The following 10 crystals that contain oxygen were calculated with r2SCAN, using the unnamed code. For each crystal the table shows the minimum optical phonon frequency, minimum direct gap, density and effective hole mass.

```
crystal     structure  min. optical phonon at Γ (cm⁻¹)  minimum direct gap (eV)  density (g/cm³)  hole mass (mₑ)
Ge2CO6             C2                           135.66                     4.66             4.21           3.484
LaYSc2O6       P4/mmm                          -206.01                     3.06             5.30           0.735
GaInGeO4          R3m                            49.31                     2.10             5.76           4.536
ZrO2           Pca2_1                           121.39                     4.52             5.99           1.933
CaHf2SnO6        Amm2                          -102.86                     3.71             7.23           1.642
BaHfTiSnO6      F-43m                          -151.03                     2.93             7.23           0.853
SnO2         P4_2/nmc                           -52.27                     1.83             7.32           1.079
HfGeO4         P2_1/c                            61.73                     3.33             8.03           1.912
PaYO4        I4_1/amd                           137.55                     3.39             8.26           1.118
LiAuO            Fddd                          -161.62                     0.96             9.45           0.331
```

The effective hole mass and the minimum optical phonon frequency tend to go together in this table: a larger effective hole mass usually comes with a higher minimum optical phonon frequency. Compare GaInGeO4 with PaYO4. Although GaInGeO4 has the larger effective hole mass (4.536 mₑ versus 1.118 mₑ), its minimum optical phonon frequency of 49.31 cm⁻¹ is lower than the 137.55 cm⁻¹ of PaYO4. The mean minimum optical phonon frequency is 82.23 cm⁻¹ for the 3 crystals that contain germanium and -59.26 cm⁻¹ for all others. The minimum optical phonon frequency ranges from -206.01 cm⁻¹ for LaYSc2O6 to 137.55 cm⁻¹ for PaYO4. In the phonon table, negative frequencies are the usual way of writing imaginary ones. An imaginary frequency means the structure is not stable in this form.